Listed here are 10 crystals that contain titanium with their volumes per atom, as calculated with MACE-MPA-0 in MACE. Unlike the other columns, the mean atomic mass comes from the formula and not from any calculation.

```json
[
  {"crystal": "Y2TiMnO6", "structure": "P4/mmm", "volume per atom (Å³)": 11.9, "mean atomic mass (u)": 37.7},
  {"crystal": "HfTiO4", "structure": "C2", "volume per atom (Å³)": 13.1, "mean atomic mass (u)": 48.4},
  {"crystal": "TiAl4Mo", "structure": "F222", "volume per atom (Å³)": 15.8, "mean atomic mass (u)": 42.0},
  {"crystal": "TiMoSi2Ge2", "structure": "C2", "volume per atom (Å³)": 14.7, "mean atomic mass (u)": 57.5},
  {"crystal": "Zr2TiSnO8", "structure": "C222", "volume per atom (Å³)": 14.0, "mean atomic mass (u)": 39.8},
  {"crystal": "ZrTiN2O", "structure": "I4mm", "volume per atom (Å³)": 16.3, "mean atomic mass (u)": 36.6},
  {"crystal": "ZrTiSi2O8", "structure": "P321", "volume per atom (Å³)": 19.9, "mean atomic mass (u)": 26.9},
  {"crystal": "Ti2Al3Si", "structure": "Amm2", "volume per atom (Å³)": 15.4, "mean atomic mass (u)": 34.1},
  {"crystal": "TiTa3", "structure": "R-3m", "volume per atom (Å³)": 17.8, "mean atomic mass (u)": 147.7},
  {"crystal": "MgTi4O8", "structure": "R-3m", "volume per atom (Å³)": 11.6, "mean atomic mass (u)": 26.4}
]
```

The mean atomic mass does not follow the volume per atom in any clear way here. Taking only the 3 crystals that contain zirconium, I get a mean volume per atom of 16.7 Å³. For the rest the mean is 14.3 Å³. Not all of these crystals need be possible to make, and calculations of this kind cannot settle the question. Some exist only on paper.